Crystals that contain nickel: density, density of states near the Fermi level and mean nearest-neighbour distance

Listed below are the density, density of states near the Fermi level and mean nearest-neighbour distance of 18 crystals that contain nickel. All values were calculated with WC using SIESTA.

```
crystal,density (g/cm³),DOS within 0.2 eV of the Fermi level (states/eV per atom),mean nearest-neighbour distance (Å)
NiPdSi4 (R-3m),5.214,0.3,2.376
Ti2Ni (antifluorite),5.329,1.7,2.500
NiO (P4_2/mnm),5.711,1.1,1.875
Al2CoNi (P2_1),5.929,0.8,2.385
ZrNiSi2 (P4/mmm),6.030,0.5,2.697
MgNiCu (P3m1),6.266,0.6,2.541
ZrNi2Si2 (I4/mmm),6.490,0.6,2.383
Co3NiSi4 (R3),6.703,0.4,2.315
TiNi2PtSi4 (Pm),7.162,0.6,2.357
AlNiCu2 (F-43m),7.548,0.4,2.477
MgNi2Sb (Heusler),7.583,0.4,2.656
Mn2Fe3Ni (P4/mmm),8.529,1.4,2.412
NiCuSn2 (Pnnm),8.546,0.4,2.563
InNi2CuSb (P3m1),8.770,0.4,2.527
MnInNi2 (Heusler),8.962,0.7,2.585
Ga3Ni5 (Cmmm),9.015,0.5,2.447
NiCuRu2 (Pmmm),10.937,1.1,2.537
Ni2Pt2SiGe (P4mm),12.771,0.1,2.354
```

Sorting by the density does not bring the mean nearest-neighbour distance into any recognisable order. The mean nearest-neighbour distance ranges from 1.875 Å for NiO to 2.697 Å for ZrNiSi2.